For 7 crystals of space group P-4 that contain oxygen, the lattice parameter c and formation energy were calculated with SevenNet-0, using SevenNet 0.13.0. The results are given in the table below.

```
crystal         c (Å)  formation energy (eV/atom)
LiI3O8          6.043                      -0.642
NaLiI6O16       6.098                      -0.643
NaI3O8          6.104                      -0.645
Si6GeCO16       7.151                      -2.434
LaSc2Al2Bi3O12  7.921                      -2.498
Ti3SnO8         8.520                      -2.635
La3Sc2Al2BiO12  7.923                      -3.119
```

The formation energy ranges from -3.119 eV/atom for La3Sc2Al2BiO12 to -0.642 eV/atom for LiI3O8. Crystals with a larger lattice parameter c tend to have a lower formation energy. The tendency does not hold for every pair. For Ti3SnO8, the lattice parameter c is larger than for La3Sc2Al2BiO12 (8.520 Å and 7.923 Å), but the formation energy is higher (-2.635 eV/atom and -3.119 eV/atom). Averaged over the 3 crystals that contain iodine, the formation energy is -0.643 eV/atom. For the remaining crystals the mean is -2.671 eV/atom.